Using PBEsol in Quantum ESPRESSO 7.5, density of states near the Fermi level and Fermi velocity were calculated for 11 crystals that contain silicon, and the table gives the results. The crystal structures were relaxed beforehand with another method, PBE. The mean atomic mass needs no calculation of the crystal, since the formula fixes it.

\begin{tabular}{lrrr}
\hline
crystal & DOS within 0.2 eV of the Fermi level (states/eV per atom) & mean atomic mass (u) & mean Fermi velocity (×10⁵ m/s) \\
\hline
TiSi (Cmmm) & 0.6 & 38 & 4.17 \\
TiVSi2 (Pmmm) & 0.7 & 39 & 3.66 \\
VSi (zinc blende) & 1.4 & 40 & 1.95 \\
VSi (Cmmm) & 0.7 & 40 & 4.48 \\
NiSi (zinc blende) & 0.5 & 43 & 8.32 \\
NbVSi2 (Pmmm) & 0.6 & 50 & 4.94 \\
SrSi (Cmcm) & 0.4 & 58 & 3.83 \\
YSi (rock salt) & 0.9 & 58 & 5.34 \\
MoSi (Cmmm) & 0.8 & 62 & 6.15 \\
TaSi (Cmmm) & 0.4 & 105 & 8.03 \\
SiPb (CsCl type) & 0.6 & 118 & 12.02 \\
\hline
\end{tabular}

As a rule, a higher mean atomic mass goes with a higher Fermi velocity in this table. Compare VSi (zinc blende) with TiSi: VSi (zinc blende) has the higher mean atomic mass, 40 u against 38 u, and still its Fermi velocity (1.95 ×10⁵ m/s) is lower than that of TiSi (4.17 ×10⁵ m/s).